Overview of longitudinal speed of sound and Poisson's ratio in crystals that contain tellurium

The table lists the longitudinal speed of sound and Poisson's ratio of 18 crystals that contain tellurium, calculated with r2SCAN in the unnamed plane-wave code. The column for mean atomic mass is derived from the formula of each crystal and involves no calculation.

| crystal | structure | mean atomic mass (u) | longitudinal speed of sound (km/s) | Poisson's ratio |
|---|---|---|---|---|
| HgCdTe2 | Cm | 142.05 | 2.96 | 0.346 |
| GeSn2Te3Se | Cm | 110.26 | 3.06 | 0.312 |
| In4Cu4TeSe3S4 | P1 | 75.39 | 4.18 | 0.331 |
| FeRuTe4 | P2/m | 111.22 | 4.99 | 0.205 |
| Ag2HgSnTe3S | Cc | 118.74 | 3.09 | 0.363 |
| Hg2TeSe | R3m | 151.94 | 2.82 | 0.365 |
| Ag2HgSiTe4 | I-42m | 119.35 | 3.18 | 0.353 |
| Mn4GeTe5 | R-3m | 93.04 | 4.03 | 0.258 |
| ZnBe3Te2S2 | R3m | 51.47 | 5.45 | 0.241 |
| K3NaTe2O8 | P-3m1 | 37.39 | 3.81 | 0.286 |
| In2TeSe | P4/mmm | 109.05 | 3.54 | 0.299 |
| Mg3Te2Se | Immm | 67.85 | 4.72 | 0.224 |
| Ga2HgTe4 | I-42m | 121.49 | 2.95 | 0.282 |
| SrCaTe2 | P4/mmm | 95.72 | 3.92 | 0.234 |
| Cu2SiTe3 | Imm2 | 89.66 | 4.08 | 0.296 |
| Ga2CuAgTe2Se2 | C2 | 90.50 | 3.86 | 0.320 |
| Cd3HgTe4 | P-43m | 131.03 | 3.09 | 0.344 |
| ZnTe | P6_222 | 96.49 | 3.91 | 0.265 |

Crystals with a higher longitudinal speed of sound tend to have a lower mean atomic mass, though not without exception. FeRuTe4 is an exception to this: its longitudinal speed of sound is higher than that of K3NaTe2O8 (4.99 km/s against 3.81 km/s), yet its mean atomic mass is higher (111.22 u against 37.39 u). Despite a similar longitudinal speed of sound of 3.81 km/s for K3NaTe2O8 and 3.86 km/s for Ga2CuAgTe2Se2, the two differ in mean atomic mass: 37.39 u against 90.50 u. These calculations do not establish that every crystal listed can be made. Some are known only on paper.